# Lattice parameter b and lattice parameter a in crystals of space group P2/m that contain copper

This table covers 8 crystals of space group P2/m that contain copper. It shows lattice parameter b and lattice parameter a. Each value is an LDA result from CP2K.

| crystal | b (Å) | a (Å) |
|---|---|---|
| AlNiCu2 | 2.6665 | 4.12 |
| AlCu | 2.7254 | 4.28 |
| Al3Cu2Ag | 2.8045 | 4.42 |
| AlGaCu2O4 | 2.8805 | 5.01 |
| ScAlCu2O4 | 2.9897 | 5.22 |
| AlInCu2O4 | 3.0331 | 5.37 |
| InCuBr4 | 3.8255 | 5.99 |
| InCuI4 | 4.0664 | 6.59 |

- Of all the crystals here, InCuI4 has the largest lattice parameter b. Its value is 4.0664 Å. The smallest lattice parameter b is that of AlNiCu2, 2.6665 Å.
- Sort the crystals by lattice parameter b, then by lattice parameter a. The two orders match exactly, with no exceptions.
- Of the crystals listed, 3 contain indium. On average their lattice parameter b is 3.6417 Å, against 2.8133 Å for the rest.